The table lists 19 crystals that contain tin with their minimum direct gap, mean nearest-neighbour distance and density, calculated with AM05 in Quantum ESPRESSO. Values of mean atomic mass follow directly from the chemical formula.

| crystal | structure | mean atomic mass (u) | minimum direct gap (eV) | mean nearest-neighbour distance (Å) | density (g/cm³) |
|---|---|---|---|---|---|
| SnPbTe2 | R-3m | 145.28 | 0.267 | 3.172 | 7.432 |
| SiSn | zinc blende | 73.40 | 0.598 | 2.601 | 4.501 |
| Ba2ZrSnO6 | Fm-3m | 58.06 | 4.130 | 2.243 | 6.727 |
| HfSnPb2O6 | P4/mmm | 80.76 | 2.431 | 2.212 | 9.716 |
| CaSnO3 | cubic perovskite | 41.36 | 2.564 | 2.182 | 5.248 |
| SnC | wurtzite | 65.36 | 1.000 | 2.176 | 6.816 |
| Ba2TiSnO6 | Fm-3m | 53.72 | 2.943 | 2.164 | 6.673 |
| SnPbO3 | P4mm | 74.78 | 1.997 | 2.139 | 8.976 |
| ZrSnO4 | Cmmm | 45.66 | 2.084 | 2.085 | 6.025 |
| HfSnO4 | Cmmm | 60.20 | 2.241 | 2.077 | 8.059 |
| SnO2 | rutile | 50.24 | 0.757 | 2.077 | 6.767 |
| SnO2 | I4_1/amd | 50.24 | 1.834 | 2.069 | 6.026 |
| ZnCdSn2O6 | R3 | 51.12 | 1.279 | 2.066 | 6.917 |
| HfSnO4 | P-4m2 | 60.20 | 2.049 | 2.031 | 8.878 |
| TiSnO4 | Cmmm | 38.43 | 1.716 | 1.980 | 5.632 |
| SnO2 | P6_222 | 50.24 | 1.997 | 1.937 | 3.664 |
| GeSnO4 | Cmmm | 42.56 | 0.832 | 1.931 | 6.513 |
| MgTa2SnO8 | Amm2 | 52.74 | 2.400 | 1.922 | 6.344 |
| TiSnO4 | F-43m | 38.43 | 3.897 | 1.820 | 2.394 |

- The minimum direct gap of Ba2ZrSnO6, 4.130 eV, is the largest minimum direct gap in the table. At the other end stands SnPbTe2 with 0.267 eV.
- No tendency linking the minimum direct gap to the mean atomic mass can be made out from these values.
- Averaged over the 16 crystals that contain oxygen, the minimum direct gap is 2.197 eV. Over the remaining crystals it is 0.622 eV.